**Computed density, minimum optical phonon frequency, maximum zone-centre phonon frequency without LO shift and mean nearest-neighbour distance of crystals that contain nickel**

Calculations with SevenNet-l3i5 in SevenNet 0.13.0 give the density, minimum optical phonon frequency, maximum zone-centre phonon frequency without LO shift and mean nearest-neighbour distance of 18 crystals that contain nickel. The table collects the results.

```
crystal	density (g/cm³)	min. optical phonon at Γ (cm⁻¹)	max. phonon at Γ, no LO shift (cm⁻¹)	mean nearest-neighbour distance (Å)
Co4Ni2Rh (R3m)	9.4	56.97	349.6	2.47
Mn2CdNi4Si (R-3m)	8.0	84.08	344.0	2.42
FeCoNiPd (P2/m)	9.4	-64.89	295.6	2.58
HfNiSi (half-Heusler)	9.0	211.27	276.9	2.52
MnCoNi6 (Pmm2)	8.8	126.68	302.4	2.46
Al3NiN (Pm-3m)	4.3	83.14	562.4	2.11
NiSiGe (P6_3/mmc)	6.3	-150.90	274.1	2.53
Mn3Ni3SbP2 (P-6)	7.7	101.87	403.0	2.35
NiRuGe2 (P2_1)	9.1	84.97	279.7	2.43
CaZrNi2Sb2 (R3m)	6.6	84.63	221.6	2.65
Ta2Ni (antifluorite)	13.6	138.79	174.3	2.55
MnAl4NiIr2 (Cmmm)	9.4	63.53	407.7	2.56
NdCoNi2B4 (Pm)	7.1	111.82	660.5	2.02
Ni2Ge3 (P-3m1)	7.6	68.54	212.8	2.49
Co3Ni3Pt2 (P4mm)	12.8	94.61	270.1	2.55
Ni3Ir2RuSi3 (Amm2)	11.1	85.57	416.3	2.33
La2NiSiO6 (P-1)	6.7	54.32	726.6	1.97
Ni5CuRu (P-6m2)	9.5	25.14	306.4	2.49
```

The mean nearest-neighbour distance and the maximum zone-centre phonon frequency without LO shift tend to move in opposite directions. Where the mean nearest-neighbour distance is larger, the maximum zone-centre phonon frequency without LO shift is mostly lower. Not every pair follows this. MnAl4NiIr2 has a mean nearest-neighbour distance of 2.56 Å, and NiRuGe2 one of 2.43 Å. The maximum zone-centre phonon frequency without LO shift of MnAl4NiIr2 is higher, however, at 407.7 cm⁻¹ compared with 279.7 cm⁻¹. The same holds for FeCoNiPd and Ni2Ge3. The mean nearest-neighbour distance of FeCoNiPd is 2.58 Å, and that of Ni2Ge3 is 2.49 Å. Thus FeCoNiPd has the larger mean nearest-neighbour distance. Its maximum zone-centre phonon frequency without LO shift of 295.6 cm⁻¹ is nevertheless higher than the 212.8 cm⁻¹ of Ni2Ge3. A negative entry among the phonon frequencies marks an imaginary frequency. Its presence indicates that the structure, as given, is not stable.